Calculated densities of states near the Fermi level for crystals that contain niobium

Calculated here with PBE in VASP: densities of states near the Fermi level of 20 crystals that contain niobium, one row per crystal. The geometries used here come from an earlier relaxation with PBEsol. The mean atomic mass follows from the formula alone and is not an output of the runs.

\begin{tabular}{lrrr}
\hline
crystal & structure & DOS within 0.2 eV of the Fermi level (states/eV per atom) & mean atomic mass (u) \\
\hline
NbW2Mo & Cmm2 & 0.42 & 139.1 \\
NbCo3Cu3Os & P-4m2 & 1.04 & 81.3 \\
HfNbPb2O6 & Pmm2 & 0.35 & 78.2 \\
HfNbAlC & P-3m1 & 0.32 & 77.6 \\
TaNbN2 & Pmm2 & 0.06 & 75.5 \\
TaNbN2 & P3m1 & 0.25 & 75.5 \\
NbFeCo3Cu3 & P-4m2 & 0.62 & 64.5 \\
Nb3CN & R3m & 0.54 & 60.9 \\
Ba2TiNbS6 & P-3m1 & 0.11 & 60.8 \\
NbAl2Ni4Mo & P4/mmm & 0.60 & 59.7 \\
La2NbZnO6 & P4/mmm & 0.39 & 53.2 \\
Nb4CN3 & R-3m & 0.43 & 53.2 \\
NbMnSi2 & P2\_1 & 0.65 & 51.0 \\
NbWO5 & Amm2 & 0.46 & 51.0 \\
Nb2S5 & I4/mmm & 0.44 & 49.4 \\
Nb4VC5 & R-3m & 0.43 & 48.3 \\
SrNbO3 & I4/mcm & 0.26 & 45.7 \\
NbVS4 & I-4m2 & 0.50 & 45.3 \\
NbSiC2 & R3m & 0.45 & 36.3 \\
Nb2Si3C5 & R3m & 0.38 & 33.0 \\
\hline
\end{tabular}

Range of density of states near the Fermi level: from 0.06 states/eV per atom for TaNbN2 (Pmm2) up to 1.04 states/eV per atom for NbCo3Cu3Os. Plotted against each other, mean atomic mass and density of states near the Fermi level scatter without a clear trend in this set. With almost equal mean atomic mass, 60.8 u for Ba2TiNbS6 and 59.7 u for NbAl2Ni4Mo, the two still end up far apart in density of states near the Fermi level, at 0.11 states/eV per atom and 0.60 states/eV per atom.